## Density and band gap of crystals that contain sulfur

The table covers 18 crystals that contain sulfur. Its columns give the density and band gap, computed with HSE06+D3 in VASP. Unlike the other values, the mean atomic mass is simply worked out from the formula.

| crystal | density (g/cm³) | band gap (eV) | mean atomic mass (u) |
|---|---|---|---|
| Hf2TiSe5S (P3m1) | 6.38 | 0.6 | 92.4 |
| Bi3SbS8 (Cm) | 5.77 | 1.8 | 83.8 |
| Zr3Se5S (R3) | 5.07 | 1.1 | 77.8 |
| ZrHf3S8 (R-3m) | 5.24 | 1.8 | 73.6 |
| BiSb3S8 (Cm) | 4.75 | 1.7 | 69.2 |
| GeSeS (Pc) | 3.65 | 2.8 | 61.2 |
| Mo2SeS3 (Pm) | 5.56 | 1.5 | 61.2 |
| ZrHfTi2S8 (P-1) | 4.07 | 1.1 | 51.8 |
| ZrS2 (R-3m) | 3.62 | 1.8 | 51.8 |
| Mg2Al2Te2S3 (P-3m1) | 3.50 | 3.0 | 50.4 |
| NbS3 (P-1) | 4.12 | 1.2 | 47.3 |
| Al2SeS (Cm) | 2.68 | 2.3 | 41.2 |
| P2S3 (P2_1/c) | 2.19 | 3.3 | 31.6 |
| SiS (Cmc2_1) | 2.19 | 0.9 | 30.1 |
| HC5SIO (P2_1/c) | 2.52 | 2.0 | 26.2 |
| CS2 (P4_2/mnm) | 1.36 | 4.1 | 25.4 |
| H2C10SO2F4 (P-1) | 1.89 | 4.1 | 13.8 |
| H3C4S (P2_1/c) | 1.44 | 3.5 | 10.4 |

4 crystals in the table contain carbon. Their mean band gap is 3.4 eV. The rest average 1.8 eV. Crystals with a larger band gap tend to have a lower density. The rule is not strict. Bi3SbS8 is an exception. Its band gap is larger than that of SiS (1.8 eV against 0.9 eV). Yet its density is higher: 5.77 g/cm³ against 2.19 g/cm³.